For 8 crystals that contain boron, the Debye temperature and elastic constant C13 were calculated with SevenNet-0 using SevenNet 0.13.0. The results are given in the table.

| crystal | structure | elastic Debye temperature (K) | C13 (GPa) |
|---|---|---|---|
| BSbO4 | P3_121 | 344 | 24.4 |
| GaB4AsP4 | R3m | 501 | 85.5 |
| SnPbB2O6 | R-3 | 376 | 72.2 |
| MoB2 | P6_3/mmc | 653 | 217.2 |
| SiPbB2O6 | R-3 | 478 | 89.9 |
| In2BAs2P | I-4m2 | 174 | 48.8 |
| GePbB2O6 | R-3 | 432 | 82.6 |
| B2PN | I-42d | 815 | 118.2 |

A higher elastic constant C13 is mostly accompanied by a higher Debye temperature in this table. An exception is MoB2: its elastic constant C13 is higher than that of B2PN (217.2 GPa against 118.2 GPa), yet its Debye temperature is lower (653 K against 815 K). With 815 K, the Debye temperature of B2PN is the highest in the set. With 174 K, that of In2BAs2P is the lowest. In the series SiPbB2O6 478 K, GePbB2O6 432 K, SnPbB2O6 376 K, one element is replaced by the next member down its group, and the Debye temperature decreases at each step.